# Computed volume per atom, formation energy, density and band gap in crystals of space group P-1

Here you find 6 crystals of space group P-1 with their volume per atom, formation energy, density and band gap, all calculated with PBEsol using the unnamed code. Band gaps calculated with PBEsol are usually smaller than measured ones.

| crystal | volume per atom (Å³) | formation energy (eV/atom) | density (g/cm³) | band gap (eV) |
|---|---|---|---|---|
| RuSb4 | 25.2 | -0.032 | 7.8 | 0.000 |
| RuAs4 | 18.7 | -0.191 | 7.1 | 0.366 |
| Cr2WMoSi8 | 12.5 | -0.481 | 6.7 | 0.000 |
| RuP4 | 15.3 | -0.531 | 4.9 | 1.059 |
| RuP3 | 15.0 | -0.611 | 5.4 | 0.986 |
| CrCoPt2O4 | 10.4 | -1.130 | 11.2 | 0.000 |

No crystal in the table has a density above that of CrCoPt2O4 (11.2 g/cm³) or below that of RuP4 (4.9 g/cm³). I see a tendency for density and band gap to move in opposite directions, with some exceptions. Not every pair fits. The band gap of RuAs4 is larger than that of Cr2WMoSi8 (0.366 eV against 0.000 eV), although the density of RuAs4 is higher (7.1 g/cm³ against 6.7 g/cm³).